### Overview of maximum instantaneous d-shell moment and maximum lasting d-shell moment in crystals that contain palladium

For 14 crystals that contain palladium, the table gives the maximum instantaneous d-shell moment and maximum lasting d-shell moment calculated with PBEsol+DMFT in w2dynamics. Relaxation of the structures had been done with PBEsol in advance. The DMFT results are for the paramagnetic state at 600 K. The column for mean atomic mass is derived from the formula alone.

```
crystal      structure  max. instantaneous moment of a d shell (μB)  mean atomic mass (u)  max. lasting moment of a d shell (μB)
MnPd5             Cmmm                                         4.17                 97.84                                  4.094
Cr2Pd5Pt        I4/mmm                                         4.11                103.90                                  3.953
CrPdPt2         P4/mmm                                         3.76                137.14                                  3.521
FePd3       Cu3Au type                                         3.10                 93.78                                  2.990
Fe2NiPd5        I4/mmm                                         3.06                 87.81                                  2.941
Fe2CoNi4Pd      P4/mmm                                         2.78                 63.98                                  2.562
Fe2Ni3Pd3           Pm                                         2.77                 75.88                                  2.525
Fe2CoPd         I4/mmm                                         2.63                 69.26                                  2.294
Co2PdPt           Pmmm                                         1.88                104.84                                  1.557
VPd3            I4/mmm                                         2.15                 92.55                                  0.935
Co6NiPd           Pmm2                                         1.65                 64.84                                  0.891
Ni2Pd        CdI2 type                                         1.05                 74.60                                  0.487
HgPdS2            P3m1                                         0.99                 92.78                                  0.059
PdSnH6             R-3                                         0.78                 28.90                                  0.000
```

Maximum lasting d-shell moment and maximum instantaneous d-shell moment tend to rise together here: a larger maximum instantaneous d-shell moment mostly comes with a larger maximum lasting d-shell moment. VPd3 and Co2PdPt go against this tendency. The maximum instantaneous d-shell moment of VPd3 is larger (2.15 μB against 1.88 μB), but its maximum lasting d-shell moment is smaller (0.935 μB against 1.557 μB). With 4.094 μB, MnPd5 has the largest maximum lasting d-shell moment listed, while PdSnH6 has the smallest at 0.000 μB.